Density of states near the Fermi level and maximum atomic spin moment in point defects in crystals that contain iron

Below are density of states near the Fermi level and maximum atomic spin moment for 6 point defects in crystals that contain iron. The values come from r2SCAN calculations run in GPAW. Before these calculations, all structures had been relaxed with PBE.

```
crystal  crystal structure                               defect  DOS within 0.4 eV of the Fermi level (states/eV per atom)  max. spin moment of an atom (μB)
LuFe2          cubic Laves                               25% Cu                                                      0.862                               2.5
Fe7Co                Im-3m  Fe-on-Co antisite, cell of 32 atoms                                                      0.610                               2.8
HfFe2          cubic Laves                               25% Zr                                                      0.488                               2.4
Zr2FeB2             P4/mbm                                25% C                                                      0.506                               1.9
FeSe             NiAs type                               25% As                                                      0.997                               3.0
SrFeO2              P4/mmm                                25% P                                                      0.249                               3.1
```

Here the maximum atomic spin moment varies without a clear connection to the density of states near the Fermi level. The density of states near the Fermi level ranges from 0.249 states/eV per atom for SrFeO2 with 25% P to 0.997 states/eV per atom for FeSe with 25% As.